For 18 crystals that contain oxygen, the electronic permittivity, minimum direct gap and birefringence were computed with PBE. The program used was Quantum ESPRESSO 7.5. The table summarises the results. Before these calculations were made, the structures were relaxed with PBEsol. The mean atomic mass is included for comparison. It is fixed by the formula and is not a computed result.

| crystal | structure | electronic relative permittivity | minimum direct gap (eV) | birefringence, extraordinary less ordinary index | mean atomic mass (u) |
|---|---|---|---|---|---|
| CO2 | P3_121 | 3.4 | 6.444 | 0.046 | 14.7 |
| AlPO4 | I-4 | 2.1 | 5.775 | 0.000 | 20.3 |
| YAlO3 | R-3c | 4.2 | 5.185 | -0.049 | 32.8 |
| AlAsO4 | I-4 | 2.4 | 4.507 | 0.013 | 27.7 |
| ZnBe3O4 | I-42m | 3.4 | 4.491 | -0.005 | 19.6 |
| GaBO3 | R-3c | 3.7 | 4.253 | -0.110 | 25.7 |
| LaAlO3 | R-3c | 4.7 | 4.069 | -0.018 | 42.8 |
| La2O3 | P-3m1 | 4.8 | 3.986 | -0.018 | 65.2 |
| KAlMo2O8 | P-3m1 | 3.1 | 3.973 | -0.046 | 32.2 |
| LiTaO3 | R3c | 5.0 | 3.846 | 0.030 | 47.2 |
| LaAlO3 | I4/mcm | 4.7 | 3.687 | 0.032 | 42.8 |
| LiNbO3 | R3c | 5.4 | 3.548 | -0.037 | 29.6 |
| Mg2ZnO3 | P-3m1 | 3.7 | 3.256 | -0.018 | 27.0 |
| CdAs2O6 | P-31m | 4.1 | 2.554 | -0.162 | 39.8 |
| SrTiO3 | P4mm | 6.1 | 2.342 | -0.030 | 36.7 |
| SrTiO3 | cubic perovskite | 6.2 | 2.246 | 0.000 | 36.7 |
| Mg4SiPbO8 | F-43m | 3.9 | 1.845 | 0.000 | 32.9 |
| Be4TeO7 | F-43m | 3.4 | 1.484 | 0.000 | 23.0 |

The table suggests a connection between electronic permittivity and mean atomic mass. Crystals with a higher electronic permittivity usually show a higher mean atomic mass as well. Not every crystal fits this picture. For LiNbO3 the electronic permittivity is 5.4, which is higher than the 4.1 of CdAs2O6, but for CdAs2O6 the mean atomic mass is 39.8 u, and that of LiNbO3, 29.6 u, is lower. One more exception can be observed. Here GaBO3 shows a higher electronic permittivity than KAlMo2O8, with 3.7 against 3.1, while the mean atomic mass of GaBO3 (25.7 u) is lower than that of KAlMo2O8 (32.2 u). Of the crystals in the table, SrTiO3 (cubic perovskite) has the highest electronic permittivity, 6.2, and AlPO4 has the lowest, 2.1.